# Point defects in crystals that contain oxygen compared by gap between filled and empty levels, outward shift of the neighbours and maximum shift of a host atom

For 10 point defects in crystals that contain oxygen the table gives gap between filled and empty levels, outward shift of the neighbours and maximum shift of a host atom, each value calculated at the PBE level with VASP.

```
crystal,crystal structure,defect,gap between filled and empty levels (eV),mean outward shift of neighbours (Å),max. shift of a host atom (Å)
Mg2SiGeO6,R3,"Si-on-Ge antisite, cell of 40 atoms",4.5,-0.1,0.11
Mg2ZnCdO4,P4mm,"Mg-on-Cd antisite, cell of 32 atoms",0.4,-0.1,0.13
LaTaO4,P2_1/c,"O vacancy (site 4 of 4), cell of 23 atoms",0.6,0.0,0.16
CeO2,fluorite,"O vacancy, cell of 23 atoms",0.0,0.1,0.19
LaBeSbO,P4/nmm,"La vacancy, cell of 31 atoms",0.0,0.2,0.25
GaInO3,R3c,"Ga vacancy, cell of 39 atoms",0.0,0.2,0.28
HfGeSn2O8,Pm,"O vacancy (site 2 of 8), cell of 23 atoms",0.8,0.0,0.32
LaYAl2O6,R32,"Al vacancy, cell of 39 atoms",0.1,0.1,0.61
ZrP2H2O6,–,"P vacancy, sheet, cell of 32 atoms",0.6,-0.5,1.58
WO3,P-42_1m,"W vacancy, cell of 31 atoms",0.5,-0.3,1.64
```

Looking across the table, a larger outward shift of the neighbours tends to come with a smaller gap between filled and empty levels. The tendency does not hold for every pair. The O vacancy in HfGeSn2O8 has the larger outward shift of the neighbours (0.0 Å against −0.3 Å for the W vacancy in WO3), yet its gap between filled and empty levels of 0.8 eV is larger than that of the W vacancy in WO3, at 0.5 eV.